The table lists the maximum zone-centre phonon frequency without LO shift, shear modulus, elastic constant C11 and elastic constant C13 of 17 crystals of space group P4mm, calculated with PBE in the unnamed plane-wave code.

```
crystal      max. phonon at Γ, no LO shift (cm⁻¹)  shear modulus (GPa)  C11 (GPa)  C13 (GPa)
Cs2Rb2BrCl3                                 128.5                  6.8         24        5.2
Hf2Si2PI                                    318.6                 44.8        199       27.9
MoTeO6                                      916.5                102.5        321       34.7
LaB5C                                      1278.9                131.5        455       44.0
WTeO6                                       954.6                112.4        347       45.4
Hf2Sn2PI                                    229.1                 31.3        139       50.0
Ti2SnPb3O9                                  853.9                 32.2        174       50.4
HfTi2Pb3O9                                  847.9                 31.4        184       55.8
LiZnFe2As2                                  397.1                 51.2        180       56.2
Ba2TiPbO6                                   686.2                 63.5        228       62.2
Hf2Si2PBr                                   329.6                 56.5        211       65.3
Hf2Si2PCl                                   321.7                 76.5        214       73.7
TiSnPb2O6                                   728.2                 34.8        237       75.6
ReMoO6                                      910.2                 92.3        344      103.1
TaAlCu2                                     305.3                 65.0        242      130.2
Al5NiPt2Ru2                                 373.0                 81.6        256      130.3
Nb2CrWN2                                    572.9                166.8        533      155.5
```

A higher shear modulus tends to go with a higher elastic constant C11. Hf2Si2PBr and TiSnPb2O6 go against this tendency: Hf2Si2PBr has the higher shear modulus (56.5 GPa against 34.8 GPa), yet its elastic constant C11 is lower (211 GPa against 237 GPa). The shear modulus decreases steadily along Hf2Si2PCl 76.5 GPa, Hf2Si2PBr 56.5 GPa, Hf2Si2PI 44.8 GPa, where only one element moves down its group. Nb2CrWN2 has the highest shear modulus in the table, 166.8 GPa, and Cs2Rb2BrCl3 the lowest, 6.8 GPa. The mean shear modulus is 32.8 GPa for the 3 crystals that contain tin and 77.3 GPa for all others.

Whether every one of these crystals can be made remains open, since calculations of this kind do not show it. Some exist only on paper.